# Computed refractive index and minimum optical phonon frequency for a set of crystals of two elements

The table below lists the refractive index and minimum optical phonon frequency of 7 crystals of two elements. All values were calculated with PBEsol in ABINIT 10.8.3.

```
crystal	structure	long-wavelength refractive index	min. optical phonon at Γ (cm⁻¹)
Rb2S	antifluorite	1.807	82.14
GaN	wurtzite	2.431	136.58
SrF2	fluorite	1.510	210.80
AlN	wurtzite	2.129	235.79
CaF2	fluorite	1.522	248.64
MgF2	fluorite	1.472	257.18
BN	wurtzite	2.139	469.53
```

For these crystals, the refractive index does not follow the minimum optical phonon frequency in any clear way. The refractive index does not move in a single direction along the series MgF2 1.472, CaF2 1.522, SrF2 1.510. In this series, one element moves down a group while the rest stay the same.

Looking at the refractive index column, GaN comes out on top with 2.431 and MgF2 at the bottom with 1.472. Among the crystals, 3 contain nitrogen. Their mean refractive index is 2.233, compared with 1.578 for the remaining ones.